The table below gives the formation energy and lattice parameter a of 13 crystals of space group Fm-3m that contain fluorine, calculated with PBE+U in VASP 6.6.1.

```
crystal	formation energy (eV/atom)	a (Å)
Cs3FeF6	-2.928	9.62
CrTl3F6	-2.460	9.18
Cs2MnAuF6	-2.465	8.96
Rb2CrInF6	-2.862	9.12
Rb2InNiF6	-2.629	8.72
Cs2RbCrF6	-3.118	9.36
Rb3FeF6	-2.923	9.24
Rb2CrTlF6	-2.888	9.21
CrTlAu2F6	-1.634	8.81
Cs2NaGdF6	-3.575	9.27
NaGd3F10	-4.186	11.84
NaTl2FeF6	-2.543	8.63
K3FeF6	-2.934	8.93
```

- The highest formation energy in the table belongs to CrTlAu2F6, at −1.634 eV/atom, and the lowest to NaGd3F10, at −4.186 eV/atom.
- The formation energies and lattice parameters a broadly run in opposite directions: crystals with a higher formation energy mostly show a smaller lattice parameter a.
- One departure from the tendency involves CrTl3F6 and Rb2InNiF6. Although CrTl3F6 has the higher formation energy of the two, at −2.460 eV/atom against −2.629 eV/atom, its lattice parameter a of 9.18 Å is larger than the 8.72 Å of Rb2InNiF6.
- Of the crystals listed, 3 contain sodium. Their mean formation energy is −3.435 eV/atom, compared with −2.684 eV/atom for the others.
- Down the group the formation energy changes direction along the way (K3FeF6 −2.934 eV/atom, Rb3FeF6 −2.923 eV/atom, Cs3FeF6 −2.928 eV/atom).